Summary of maximum shift of a host atom and outward shift of the neighbours in point defects in crystals that contain aluminium

Here we give calculated maximum shift of a host atom and outward shift of the neighbours for 16 point defects in crystals that contain aluminium. All values come from SevenNet-l3i5 runs in SevenNet 0.13.0.

```
crystal      crystal structure                                                      defect  max. shift of a host atom (Å)  mean outward shift of neighbours (Å)
Al5As3P2                    Cm                  As vacancy (site 1 of 3), cell of 29 atoms                           0.41                                -0.340
Al3Ga2Sb4As                R3m                  Al vacancy (site 1 of 3), cell of 29 atoms                           0.29                                -0.283
AlGa4As5                    Cm                  As vacancy (site 3 of 5), cell of 29 atoms                           0.29                                -0.183
Sc3Al2InSb6               P4mm                         Al-on-In antisite, cell of 48 atoms                           0.20                                -0.177
ScAlMgO4                   R3m                         Al-on-Sc antisite, cell of 28 atoms                           0.15                                -0.131
YAlO3                     Imma                   O vacancy (5-fold site), cell of 39 atoms                           0.10                                -0.102
Al2In2AsP3                  Pm                          P-on-As antisite, cell of 32 atoms                           0.08                                -0.065
Al5NiPt2Ru2               P4mm  Ru vacancy (next to 8 Al, 1 Pt and 5 Ru), cell of 39 atoms                           0.23                                -0.026
Al2PN                     P3m1                          Al-on-P antisite, cell of 36 atoms                           0.35                                 0.017
AlB5N6                    P31m                   N vacancy (site 3 of 3), cell of 35 atoms                           0.50                                 0.090
Sc4AlInN6                   Cm                  Sc vacancy (site 2 of 4), cell of 35 atoms                           0.16                                 0.128
InAlN2                    R-3m                                In vacancy, cell of 27 atoms                           0.15                                 0.130
CaAlF5                    C2/c                                Al vacancy, cell of 27 atoms                           0.77                                 0.143
Na7Al3O8                   P-1                  Na vacancy (site 7 of 7), cell of 35 atoms                           0.26                                 0.198
Al3Ga2InP6                P31m         P vacancy (next to 3 Al and 1 Ga), cell of 35 atoms                           0.26                                 0.215
AlGa2In3N6                  Cm                  Ga vacancy (site 2 of 2), cell of 35 atoms                           0.34                                 0.263
```

Within this set, outward shift of the neighbours and maximum shift of a host atom appear unrelated. In this set, the maximum shift of a host atom is largest for the Al vacancy in CaAlF5 (0.77 Å) and smallest for the P-on-As antisite in Al2In2AsP3 (0.08 Å).